## Crystals that contain aluminium: density of states at the Fermi level and Fermi velocity

We calculated density of states at the Fermi level and Fermi velocity for 10 crystals that contain aluminium with PBE, running FLEUR. The values follow. The structures used here had been relaxed with PBEsol. The mean atomic mass is not a calculated result but follows from the formula.

| crystal | structure | mean atomic mass (u) | DOS at the Fermi level (states/eV per atom) | mean Fermi velocity (×10⁵ m/s) |
|---|---|---|---|---|
| Al3Cu | I4/mmm | 36.1 | 0.343 | 12.718 |
| AlCuIr | P3m1 | 94.2 | 0.399 | 5.619 |
| Al2BiP | R-3m | 73.5 | 0.407 | 9.875 |
| AlCuRh | P3m1 | 64.5 | 0.446 | 5.477 |
| Al3In | I4/mmm | 48.9 | 0.449 | 14.159 |
| Al3Sb | I4/mmm | 50.7 | 0.486 | 11.717 |
| TaAl2Ir | I-4m2 | 106.8 | 0.559 | 3.507 |
| TaAl2Co | I-4m2 | 73.5 | 0.610 | 3.195 |
| TaAl2Cu | I-4m2 | 74.6 | 0.727 | 3.577 |
| TaAl2Ni | I-4m2 | 73.4 | 0.741 | 3.361 |

Broadly, density of states at the Fermi level falls as Fermi velocity rises. The tendency fails for Al3In and AlCuIr: Fermi velocity 14.159 ×10⁵ m/s against 5.619 ×10⁵ m/s, density of states at the Fermi level 0.449 states/eV per atom against 0.399 states/eV per atom. The crystal with the higher Fermi velocity, Al3In, has the higher density of states at the Fermi level. The 4 crystals that contain tantalum have a mean density of states at the Fermi level of 0.659 states/eV per atom, the others one of 0.422 states/eV per atom.